For 9 crystals of space group Pm, the table gives the effective hole mass, formation energy, band gap and mean nearest-neighbour distance as calculated with LDA in CP2K.

\begin{tabular}{lrrrr}
\hline
crystal & hole mass (mₑ) & formation energy (eV/atom) & band gap (eV) & mean nearest-neighbour distance (Å) \\
\hline
AlGa5As6 & 0.1 & -0.3574 & 0.6 & 2.43 \\
Al3InSb2As2 & 0.2 & -0.2712 & 0.7 & 2.51 \\
Zr3TiSe2O6 & 0.5 & -2.9625 & 0.8 & 2.09 \\
Al8As5P3 & 0.3 & -0.5447 & 1.3 & 2.39 \\
MgScGaSnN4 & 0.7 & -0.9495 & 1.4 & 2.00 \\
Si7SnC8 & 0.7 & -0.0591 & 1.7 & 1.88 \\
Mg3CdTe4 & 0.4 & -0.7043 & 1.7 & 2.78 \\
Si3GeC2N8 & 1.0 & -0.6024 & 1.9 & 1.59 \\
TiCdH2O4 & 1.0 & -2.0922 & 2.3 & 1.40 \\
\hline
\end{tabular}

Of all entries, Mg3CdTe4 shows the largest mean nearest-neighbour distance (2.78 Å), while TiCdH2O4 shows the smallest mean nearest-neighbour distance (1.40 Å). Crystals with a larger mean nearest-neighbour distance mostly have a smaller effective hole mass. Compare Mg3CdTe4 and AlGa5As6. The mean nearest-neighbour distance of Mg3CdTe4 is larger, 2.78 Å against 2.43 Å, but its effective hole mass is larger: 0.4 mₑ against 0.1 mₑ.